This entry collects 6 crystals of space group P4mm that contain carbon. For each one I list the density of states near the Fermi level and lattice parameter a, calculated in VASP 6.6.1 at the r2SCAN level.

```
crystal	DOS within 0.2 eV of the Fermi level (states/eV per atom)	a (Å)
YMg2AsC	0.060	4.21
Nb3Mo3C4	0.459	3.13
Nb2V2CN3	0.709	3.05
Ti2Nb2CN3	0.405	3.08
Hf2Nb2CN3	0.326	3.17
Zr2Nb2CN3	0.337	3.19
```

- The lattice parameter a runs from 3.05 Å for Nb2V2CN3 up to 4.21 Å for YMg2AsC.
- The lattice parameter a and the density of states near the Fermi level tend to move in opposite directions in this table, although a few rows break the pattern.
- One exception is Nb3Mo3C4: its lattice parameter a is larger than that of Ti2Nb2CN3 (3.13 Å against 3.08 Å), yet its density of states near the Fermi level is higher (0.459 states/eV per atom against 0.405 states/eV per atom).
- Down the group (Ti2Nb2CN3 3.08 Å, Zr2Nb2CN3 3.19 Å, Hf2Nb2CN3 3.17 Å) the lattice parameter a does not change monotonically.
- Nb2V2CN3 and Ti2Nb2CN3 have nearly the same lattice parameter a (3.05 Å and 3.08 Å), but clearly different densities of states near the Fermi level (0.709 states/eV per atom and 0.405 states/eV per atom).